GPAW 26.7.0 calculations with r2SCAN give the surface energy and band gap listed here for 12 films with (110) faces that contain tellurium.

| crystal | crystal structure | film | surface energy (J/m²) | band gap (eV) |
|---|---|---|---|---|
| WSnTe4(110) | Imma | 11.1 Å | 0.129 | 0.000 |
| TaTe4(110) | P4/mcc | 9.2 Å | 0.152 | 0.000 |
| HgCdTe2(110) | Pmc2_1 | 8.0 Å | 0.174 | 1.365 |
| SnPbTe2(110) | P4/mmm | 9.5 Å | 0.246 | 0.454 |
| ZnTe(110) | zinc blende | 4.3 Å | 0.262 | 2.732 |
| InCuTe2(110) | I-42d | 8.9 Å | 0.354 | 1.024 |
| SnTe(110) | rock salt | 6.8 Å | 0.452 | 0.000 |
| ReMoTe2S2(110) | Imm2 | 15.0 Å | 0.454 | 0.000 |
| Zr5Te4(110) | I4/m | 22.8 Å | 0.495 | 0.000 |
| MgTe2(110) | Pa-3 | 7.4 Å | 0.499 | 1.162 |
| MgTe(110) | rock salt | 16.7 Å | 0.540 | 0.950 |
| TiRuTe(110) | half-Heusler | 8.6 Å | 1.378 | 0.400 |

For Zr5Te4(110) and MgTe2(110) the surface energy is close, 0.495 J/m² and 0.499 J/m², while the band gap is clearly apart, 0.000 eV and 1.162 eV. Between the surface energy and the band gap of these crystals no clear connection appears.